### Distance to the site's neighbours, maximum gap near the Fermi level and change in volume per atom of point defects in crystals that contain phosphorus

This table holds calculated distance to the site's neighbours, maximum gap near the Fermi level and change in volume per atom for 16 point defects in crystals that contain phosphorus. The method was r2SCAN, and the program was GPAW 26.7.0.

| crystal | crystal structure | defect | mean distance to neighbours (Å) | max. gap near the Fermi level (eV) | change in volume (%) |
|---|---|---|---|---|---|
| K4HgP2 | R-3m | Sr-doped, cell of 28 atoms | 3.62 | 1.3 | −1.4 |
| SrZn2P2 | P-3m1 | Cu-doped, cell of 30 atoms | 2.43 | 1.0 | −0.8 |
| In5As4P | Cm | 20% Zn | 2.43 | 0.6 | −5.1 |
| Y2CdP2Br2 | R3m | 25% Se | 2.86 | 0.6 | −2.5 |
| Na3AlP2 | Ibam | 12.5% Te | 2.84 | 1.8 | 5.2 |
| ZnGeP2 | I-42d | 10% Au | 2.40 | 1.2 | 0.4 |
| B6P | R-3m | Se-doped, cell of 28 atoms | 1.97 | 1.4 | 2.4 |
| InP | zinc blende | 12.5% Sn | 2.59 | 0.5 | 1.8 |
| AlIn3AsP3 | P3m1 | 8.33% Si | 2.51 | 0.9 | 0.5 |
| AlP | wurtzite | Se-doped, cell of 36 atoms | 2.52 | 2.3 | 0.5 |
| AlGa5As5P | P3m1 | 6.67% Te | 2.69 | 1.1 | 2.1 |
| Al3As2P | P3m1 | 16.7% Sn | 2.70 | 0.9 | 5.3 |
| Al2BP3 | P3m1 | 8.33% Se | 2.46 | 1.1 | 0.8 |
| AlInAsP | R3m | Zn-doped, cell of 28 atoms | 2.44 | 1.6 | −0.2 |
| In4As3P | Cm | 8.33% Si | 2.57 | 0.3 | −0.2 |
| CdP2 | I4_122 | S-doped, cell of 24 atoms | 2.19 | 0.9 | 1.3 |

At the ends of the change in volume per atom range stand In5As4P with 20% Zn, with −5.1 %, and Al3As2P with 16.7% Sn, with 5.3 %. The table shows no clear tendency connecting change in volume per atom with maximum gap near the Fermi level. Na3AlP2 with 12.5% Te and Al3As2P with 16.7% Sn have nearly the same change in volume per atom, 5.2 % and 5.3 %, but clearly different maximum gaps near the Fermi level, 1.8 eV and 0.9 eV.